### Transverse speed of sound, formation energy and minimum optical phonon frequency of crystals that contain potassium

Each row is one of 10 crystals that contain potassium. The columns give the transverse speed of sound, formation energy and minimum optical phonon frequency. These are calculated values, obtained with MACE-MPA-0 in MACE.

```
crystal           structure  transverse speed of sound (km/s)  formation energy (eV/atom)  min. optical phonon at Γ (cm⁻¹)
KSrIn3P4              P-43m                               1.5                      -0.108                             50.7
KPbCl3     cubic perovskite                               1.6                      -1.537                            -53.1
K5Sr2Sb3             I4/mmm                               1.8                      -0.597                             35.1
KLaHf2Se6            P4/mmm                               2.0                      -1.370                            -62.1
K6BrCl5                P2/m                               2.1                      -2.028                             54.3
KGaO2                  R-3m                               3.4                      -1.816                            114.9
K2TiO3                 Immm                               3.6                      -2.147                           -495.2
KYSn2O6               Fm-3m                               3.9                      -2.018                           -285.3
K2NbBiO6              Fm-3m                               3.9                      -1.918                             86.1
KSrNb2O6             P4/mmm                               4.1                      -2.794                             68.5
```

In this table, the minimum optical phonon frequency says little about the transverse speed of sound. Among these crystals, the minimum optical phonon frequency of KGaO2 is highest, at 114.9 cm⁻¹. The minimum optical phonon frequency of K2TiO3 is lowest, at -495.2 cm⁻¹.

Read negative phonon frequencies as imaginary ones. They mean that the structure is not stable in the form listed.